Results for crystals that contain vanadium: bulk modulus, longitudinal speed of sound, transverse speed of sound and shear modulus

Listed here are bulk modulus, longitudinal speed of sound, transverse speed of sound and shear modulus for 7 crystals that contain vanadium. The values were obtained from calculations with PET-OMat-S in UPET.

```
crystal    structure  bulk modulus (GPa)  longitudinal speed of sound (km/s)  transverse speed of sound (km/s)  shear modulus (GPa)
TiVGe2          Immm               128.4                                5.26                               2.5                   40
Sc2V2CoCu     P4/mmm               104.8                                5.35                               2.7                   41
MgSc2V2Cd       Cmmm                55.7                                4.79                               2.8                   37
Nb4V2C3        P-3m1               208.2                                6.42                               3.0                   64
Hf2VN3        I4/mmm               246.4                                6.08                               3.4                  130
Nb4V2C3N3       P3m1               269.1                                7.59                               3.9                  112
HfV3C4          C2/m               257.4                                7.73                               4.5                  163
```

In general, the shear modulus is higher where the longitudinal speed of sound is higher. Not all crystals follow this pattern. For Nb4V2C3, the longitudinal speed of sound is 6.42 km/s and thus higher than the 6.08 km/s of Hf2VN3, while the shear modulus of Nb4V2C3 (64 GPa) is lower than that of Hf2VN3 (130 GPa). At the top of the range in shear modulus stands HfV3C4 with 163 GPa. At the bottom stands MgSc2V2Cd with 37 GPa. The mean shear modulus is 113 GPa for the 3 crystals that contain carbon and 62 GPa for all others.